# Crystals of space group P2_1/m: volume per atom, lattice parameter c, density and formation energy

This table holds volume per atom, lattice parameter c, density and formation energy of 6 crystals of space group P2_1/m. Each value is a PBEsol+D3 result from SIESTA 5.4.2.

<table>
<tr><th>crystal</th><th>volume per atom (Å³)</th><th>c (Å)</th><th>density (g/cm³)</th><th>formation energy (eV/atom)</th></tr>
<tr><td>Si2GeN4</td><td>11.14</td><td>7.79</td><td>3.94</td><td>−1.0297</td></tr>
<tr><td>Si2SnN4</td><td>12.42</td><td>8.14</td><td>4.41</td><td>−0.8266</td></tr>
<tr><td>NaClO3</td><td>13.15</td><td>6.35</td><td>2.69</td><td>−0.9415</td></tr>
<tr><td>NaHS</td><td>16.00</td><td>5.78</td><td>1.94</td><td>−0.8509</td></tr>
<tr><td>KHS</td><td>21.65</td><td>6.46</td><td>1.84</td><td>−0.9612</td></tr>
<tr><td>RbHS</td><td>24.97</td><td>6.80</td><td>2.63</td><td>−0.9730</td></tr>
</table>

Of all entries, Si2SnN4 shows the highest formation energy (−0.8266 eV/atom) and Si2GeN4 the lowest (−1.0297 eV/atom). Sorting by formation energy does not bring out any clear order in density. Down the group the formation energy drops without a break: NaHS −0.8509 eV/atom, KHS −0.9612 eV/atom, RbHS −0.9730 eV/atom.